### Maximum atomic spin moment, density and volume per atom for a set of crystals of space group P4/mmm

This table lists the maximum atomic spin moment, density and volume per atom of 12 crystals of space group P4/mmm, which I calculated with rev-vdW-DF2 in VASP. The column with the mean atomic mass comes from the formulas, not from the calculations.

```
crystal    max. spin moment of an atom (μB)  density (g/cm³)  volume per atom (Å³)  mean atomic mass (u)
Li2MgCuF6                             0.638            2.977                  12.0                    22
MnSiF6                                4.278            2.802                  14.6                    25
CaFeCO2                               1.756            4.232                  11.0                    28
SrFeCO2                               1.963            5.324                  11.7                    37
ZnFeO2                                2.676            6.252                  10.2                    38
La2AlCoO6                             0.480            7.000                  10.9                    46
BaFeCO2                               2.094            6.185                  12.7                    47
CdCoO2                                1.503            7.406                  11.4                    51
CoNi                                  1.646            9.214                  10.6                    59
CuSn3O4                               0.224            6.387                  15.7                    60
FePbCO2                               1.948            8.683                  11.7                    61
HfVCo2                                1.125           10.532                  13.7                    87
```

In this table HfVCo2 reaches the highest density, 10.532 g/cm³, while MnSiF6 has the lowest density, 2.802 g/cm³. Crystals with a higher mean atomic mass mostly have a higher density as well. This does not hold for CuSn3O4 and CdCoO2: CuSn3O4 has the higher mean atomic mass of the two, 60 u against 51 u, and still the lower density, 6.387 g/cm³ against 7.406 g/cm³. CuSn3O4 is the less dense of the two even though its atoms are heavier. The reason is that they take up more room, 15.7 Å³ per atom against 11.4 Å³ for CdCoO2, and density is the mean atomic mass divided by the volume per atom.